# Calculated density of states near the Fermi level and change in volume per atom of point defects in crystals that contain oxygen

The table lists the density of states near the Fermi level and change in volume per atom of 12 point defects in crystals that contain oxygen, all calculated with PBE in VASP 6.6.1.

| crystal | crystal structure | defect | DOS within 0.4 eV of the Fermi level (states/eV per atom) | change in volume (%) |
|---|---|---|---|---|
| Ba2TiNbO6 | P4/mmm | 16.7% Cl | 0.3 | 21.2 |
| Ba2Ti6O13 | C2/m | 3.85% Cl | 0.2 | 3.3 |
| CaCu2O3 | Pmmn | Al-doped, cell of 24 atoms | 0.3 | 2.2 |
| IrO2 | P4_2/mnm | Sb-doped, cell of 24 atoms | 0.4 | 1.7 |
| Ba2CaOsO6 | Fm-3m | 16.7% N | 0.2 | 1.2 |
| Hf3Ti3O | Cm | 16.7% Zr | 0.9 | 0.4 |
| NiO | rock salt | Al-doped, cell of 32 atoms | 0.5 | 0.3 |
| HfIrRu2O8 | P2/m | 6.25% N | 0.6 | 0.1 |
| Ti2O | CdI2 type | 5.56% W | 0.5 | 0.0 |
| Hf2CO | R-3m | 25% N | 0.3 | -0.5 |
| CuO | P4_2/mmc | 12.5% N | 0.5 | -0.8 |
| Na2TaZnO4 | P-6m2 | 25% N | 0.1 | -5.7 |

Between the density of states near the Fermi level and the change in volume per atom, no clear relation can be seen in these results. The 3 crystals that contain barium have a mean change in volume per atom of 8.6 %, the others one of -0.3 %. Of all entries, Ba2TiNbO6 with 16.7% Cl shows the largest change in volume per atom and Na2TaZnO4 with 25% N the smallest, with 21.2 % and -5.7 % respectively.